## Computed values for crystals that contain scandium: effective hole mass and band gap

Here is what I got for 8 crystals that contain scandium. The table lists their effective hole mass and band gap, all calculated with PBEsol in Quantum ESPRESSO 7.5.

| crystal | structure | hole mass (mₑ) | band gap (eV) |
|---|---|---|---|
| YScO3 | P3m1 | 0.87 | 3.7 |
| ScTaPb2O6 | Amm2 | 0.57 | 2.8 |
| ScAlN2 | P-6m2 | 0.38 | 1.7 |
| Sc2GaInB2N6 | C2 | 1.87 | 1.7 |
| YScIn2N4 | Cm | 0.56 | 1.2 |
| ScBSe3 | R-3c | 0.38 | 0.8 |
| YSc4Al2InN8 | Pm | 0.51 | 0.7 |
| ScGaSb2 | P3m1 | 0.14 | 0.4 |

The band gap ranges from 0.4 eV for ScGaSb2 up to 3.7 eV for YScO3. As a rough trend, the entries with a larger effective hole mass also have a larger band gap. It doesn't hold for every pair. For Sc2GaInB2N6 I get an effective hole mass of 1.87 mₑ and a band gap of 1.7 eV, for ScTaPb2O6 an effective hole mass of 0.57 mₑ and a band gap of 2.8 eV, so Sc2GaInB2N6 has the larger effective hole mass but its band gap is smaller.

PBEsol usually gives smaller band gaps than experiment.